**Computed values of densities of states near the Fermi level for crystals that contain phosphorus**

For 7 crystals that contain phosphorus, the densities of states near the Fermi level were calculated with PW91, using PySCF, and are given below. Before these calculations, all structures had been relaxed with PBEsol. The mean atomic mass in the table was not a result of the calculations but followed from the formula.

| crystal | mean atomic mass (u) | DOS within 0.2 eV of the Fermi level (states/eV per atom) |
|---|---|---|
| SnP (I4mm) | 75 | 0.2 |
| NbP (zinc blende) | 62 | 1.0 |
| WP2 (Cmc2_1) | 82 | 0.2 |
| NbP (rock salt) | 62 | 0.7 |
| GdP (rock salt) | 94 | 0.1 |
| NbP (WC type) | 62 | 0.3 |
| AlGa3Sb2P2 (P3m1) | 68 | 0.1 |

A mean density of states near the Fermi level of 0.7 states/eV per atom was found for the 3 crystals that contain niobium, compared with 0.2 states/eV per atom for the remaining ones. In most cases, a higher mean atomic mass went with a lower density of states near the Fermi level. The tendency did not hold for WP2 and AlGa3Sb2P2. WP2 had a mean atomic mass of 82 u and a density of states near the Fermi level of 0.2 states/eV per atom, while AlGa3Sb2P2 had 68 u and 0.1 states/eV per atom, so the higher mean atomic mass came with the higher density of states near the Fermi level.